The following change in volume per atom, density of states near the Fermi level and distance to the site's neighbours of 10 point defects in crystals that contain titanium come from calculations I ran in VASP with r2SCAN.

| crystal | crystal structure | defect | change in volume (%) | DOS within 0.4 eV of the Fermi level (states/eV per atom) | mean distance to neighbours (Å) |
|---|---|---|---|---|---|
| Ti2Cu | I4/mmm | Mo-doped, cell of 27 atoms | -0.4 | 0.83 | 2.80 |
| Zr2HfTiSi4 | Pm | 25% Nb | -1.9 | 0.33 | 2.71 |
| Zr2TiPdSi4 | Pm | 6.25% Ga | 0.2 | 0.51 | 2.75 |
| TiSi | Cmmm | Ta-doped, cell of 32 atoms | 0.6 | 0.55 | 2.77 |
| Ti3SiC2 | P6_3/mmc | 25% N | -1.6 | 0.33 | 2.13 |
| Ti3Ir | Pm-3n | 25% Cd | 3.0 | 1.19 | 2.89 |
| TiH2 | I4/mmm | 12.5% O | 6.5 | 0.34 | 2.14 |
| Hf2Ti2AlN3 | P6_3/mmc | 8.33% Zr | 0.2 | 0.27 | 2.27 |
| TiIr3 | Cu3Au type | Ta-doped, cell of 32 atoms | 0.5 | 0.67 | 2.74 |
| TiTaCN | R3m | 14.3% P | 3.8 | 0.33 | 2.37 |

Where the density of states near the Fermi level is higher, the distance to the site's neighbours tends to be larger too. Ti3SiC2 with 25% N goes against this. Its density of states near the Fermi level is higher than that of Hf2Ti2AlN3 with 8.33% Zr (0.33 states/eV per atom against 0.27 states/eV per atom), yet its distance to the site's neighbours is smaller (2.13 Å against 2.27 Å). I find the largest value of density of states near the Fermi level for Ti3Ir with 25% Cd, 1.19 states/eV per atom, and the smallest for Hf2Ti2AlN3 with 8.33% Zr, 0.27 states/eV per atom.